The values in this table come from SevenNet-l3i5 calculations in SevenNet and cover the formation energy and lattice parameter a of 12 crystals of space group P3m1 that contain selenium.

<table>
<tr><th>crystal</th><th>formation energy (eV/atom)</th><th>a (Å)</th></tr>
<tr><td>CuSbTeSe</td><td>-0.08</td><td>4.147</td></tr>
<tr><td>AgSbSe2</td><td>-0.11</td><td>4.819</td></tr>
<tr><td>NiCuSe2</td><td>-0.15</td><td>3.854</td></tr>
<tr><td>Hg3SeS2</td><td>-0.16</td><td>4.309</td></tr>
<tr><td>NiCuSeS</td><td>-0.19</td><td>3.761</td></tr>
<tr><td>Mn4Hg2TeSe5</td><td>-0.30</td><td>4.374</td></tr>
<tr><td>PdTeSe</td><td>-0.31</td><td>3.967</td></tr>
<tr><td>Cd3SeS2</td><td>-0.64</td><td>4.261</td></tr>
<tr><td>Zn3SeS2</td><td>-0.77</td><td>3.921</td></tr>
<tr><td>MgCd2Se3</td><td>-0.83</td><td>4.353</td></tr>
<tr><td>MgCdSeS</td><td>-0.96</td><td>4.213</td></tr>
<tr><td>Mg3Cd3SeS5</td><td>-1.00</td><td>4.159</td></tr>
</table>

The largest lattice parameter a belongs to AgSbSe2 (4.819 Å), the smallest to NiCuSeS (3.761 Å). The formation energy does not follow the lattice parameter a in any clear way here. A close match in lattice parameter a (4.147 Å for CuSbTeSe, 4.159 Å for Mg3Cd3SeS5) comes with a clear difference in formation energy (-0.08 eV/atom for CuSbTeSe, -1.00 eV/atom for Mg3Cd3SeS5). These results do not establish that every crystal listed can be synthesised. Some are known only as calculated structures.